Calculations with PBE in VASP yield the volume per atom, net spin moment per atom and formation energy of the 10 crystals of four elements in the table. The column of mean atomic mass is derived from the formula rather than calculated.

```
crystal,volume per atom (Å³),net moment per atom (μB),mean atomic mass (u),formation energy (eV/atom)
LiScMn2O4 (Pmmm),10.52,0.0,28,-2.017
MnFeCoNi (Amm2),11.84,2.1,57,-0.010
Co3Ni11As4P3 (P-6),12.03,0.0,58,-0.321
Y6FeCo3Ni14 (R3m),14.45,0.3,66,-0.326
Ba2MnHgO4 (P4/mmm),19.62,0.0,74,-1.979
TiNbCoRu (P4mm),14.62,0.4,75,-0.356
Al2Ga3Ni2Pd11 (C2/m),14.51,0.0,86,-0.538
Zr10MnSnAs4 (I422),19.90,0.1,87,-0.710
EuSnAsN (P3m1),22.86,1.8,90,-0.001
TiCoCuPt (P4mm),13.46,0.1,91,-0.428
```

On the whole, the net spin moment per atom rises with the formation energy, though not in every case. The tendency does not hold for Co3Ni11As4P3 and Zr10MnSnAs4: the formation energy of Co3Ni11As4P3 is higher (−0.321 eV/atom against −0.710 eV/atom), but its net spin moment per atom, 0.0 μB, is smaller than that of Zr10MnSnAs4, 0.1 μB.